**Table of density and elastic constant C33 for crystals that contain hafnium**

Listed here are the density and elastic constant C33 of 15 crystals that contain hafnium. All values were obtained from PET-OMAD-S calculations run in UPET.

| crystal | structure | density (g/cm³) | C33 (GPa) |
|---|---|---|---|
| Hf2Hg | I4/mmm | 14.69 | 117.02 |
| HfGeTe | P4/nmm | 10.08 | 140.51 |
| HfNb2 | P-3m1 | 10.80 | 145.74 |
| Hf3SnS8 | I-42m | 6.28 | 160.24 |
| HfBe5 | P6/mmm | 6.15 | 256.73 |
| LaHfN2 | R-3m | 10.17 | 315.95 |
| Zr2Hf2N3 | R3m | 10.43 | 351.74 |
| HfTaN | P31m | 14.81 | 376.08 |
| Zr2HfN3 | P-3m1 | 9.58 | 381.25 |
| ZrHfTiN3 | P3m1 | 9.18 | 381.58 |
| Hf2Mo3N5 | R-3m | 11.36 | 388.89 |
| Zr3HfC3N | R3m | 8.42 | 398.81 |
| Hf6NbC4N3 | R3m | 12.66 | 417.91 |
| Hf2SN | P4/mmm | 11.90 | 450.61 |
| HfNbN2 | P-6m2 | 11.42 | 458.85 |

The values of density show no clear dependence on elastic constant C33 here. Similar elastic constant C33 does not mean similar density here: HfTaN and Zr2HfN3 are at 376.08 GPa and 381.25 GPa in elastic constant C33, but at 14.81 g/cm³ and 9.58 g/cm³ in density.